For 9 crystals that contain nitrogen, the formation energy, volume per atom and density were calculated with PBE+D3(BJ) using VASP. The results are collected in the following table. Mean atomic masses are also listed. They follow from the formula of each crystal rather than from the calculations.

| crystal | formation energy (eV/atom) | volume per atom (Å³) | mean atomic mass (u) | density (g/cm³) |
|---|---|---|---|---|
| ZrBrN (Pmmn) | -1.7838 | 21.4 | 61.7 | 4.793 |
| GaH4NF4 (I4/mcm) | -1.6244 | 9.1 | 16.4 | 2.996 |
| Ta2PN2F (Pc) | -1.2190 | 13.4 | 73.3 | 9.108 |
| Al3B5P4N4 (Cm) | -0.3697 | 11.7 | 19.7 | 2.799 |
| In2B4AsN5 (P3m1) | -0.2476 | 11.5 | 34.8 | 5.013 |
| Al3Ga3Sb2N4 (Amm2) | -0.2202 | 16.2 | 49.1 | 5.037 |
| InBAsN (R3m) | -0.1016 | 14.9 | 53.6 | 5.968 |
| InB5P2N4 (P3m1) | 0.0836 | 11.4 | 23.9 | 3.481 |
| GaN (WC type) | 0.3452 | 10.1 | 41.9 | 6.885 |

The data suggest that volume per atom and mean atomic mass are linked, in the sense that a higher mean atomic mass is mostly found together with a larger volume per atom. A counterexample is provided by Al3B5P4N4 and GaN. The former has the larger volume per atom, 11.7 Å³ as opposed to 10.1 Å³, but the lower mean atomic mass, 19.7 u as opposed to 41.9 u. Among the entries, ZrBrN has the largest volume per atom, at 21.4 Å³, and GaH4NF4 has the smallest volume per atom, at 9.1 Å³. The results say nothing about whether every crystal listed can be produced. Some of them are known only from calculations.